**Calculated electron affinity, band gap and ionisation energy of films that contain magnesium**

Calculated electron affinity, band gap and ionisation energy (method r2SCAN+D4, code VASP) are tabulated for 8 films that contain magnesium. Geometries were taken from a prior relaxation with r2SCAN.

| crystal | crystal structure | film | electron affinity (eV) | band gap (eV) | ionisation energy (eV) |
|---|---|---|---|---|---|
| NaMgSb(101) | P4/nmm | 11.8 Å | 3.9 | 0.920 | 4.863 |
| MgS2(11-20) | R-3m | 9.8 Å | 3.7 | 1.458 | 5.183 |
| MgSb2O6(100) | P4_2/mnm | 9.4 Å | 6.3 | 2.328 | 8.591 |
| MgO(110) | rock salt | 14.9 Å | 2.1 | 2.724 | 4.831 |
| MgCdS2(11-20) | R3m | 8.1 Å | 3.6 | 2.903 | 6.538 |
| MgTe(11-20) | wurtzite | 9.2 Å | 2.8 | 3.347 | 6.196 |
| MgH2(001) | rutile | 13.5 Å | 1.7 | 3.950 | 5.621 |
| BaMgC2O6(11-20) | R-3m | 10.1 Å | 2.4 | 4.443 | 6.877 |

The largest band gap belongs to BaMgC2O6(11-20) and the smallest band gap to NaMgSb(101). A larger band gap mostly goes with a smaller electron affinity. MgTe(11-20) and MgO(110) do not follow this: MgTe(11-20) has the larger band gap (3.347 eV against 2.724 eV), but its electron affinity is larger (2.8 eV against 2.1 eV).